# Computed mean nearest-neighbour distance and density, crystals that contain titanium

For each of 11 crystals that contain titanium, the mean nearest-neighbour distance and density were calculated with PET-MAD-S 1.6 using UPET 0.3.1 and are given in the table below.

```
crystal            mean nearest-neighbour distance (Å)  density (g/cm³)
TiCo3Ru3Mo (P4mm)                                2.550            10.22
TiAg (P4/nmm)                                    2.849             7.50
HfTiO4 (P2/c)                                    1.949             6.33
Ti2FeRuO6 (R3)                                   1.938             5.90
TiVN2 (Pmm2)                                     2.087             5.78
BaSrTi2O6 (Imm2)                                 2.061             5.54
TiSiGe (P2_1/c)                                  2.536             5.54
ZrTiGe2O6 (Fm-3m)                                2.120             4.99
Ti5SiN8 (F-43m)                                  1.903             4.33
TiAlCN (P3m1)                                    2.015             3.79
TiAl (R-3m)                                      2.839             3.78
```

In this table, the mean nearest-neighbour distance and the density show no clear relation. For the 3 crystals that contain nitrogen, the mean density is 4.63 g/cm³, compared with 6.23 g/cm³ for the others.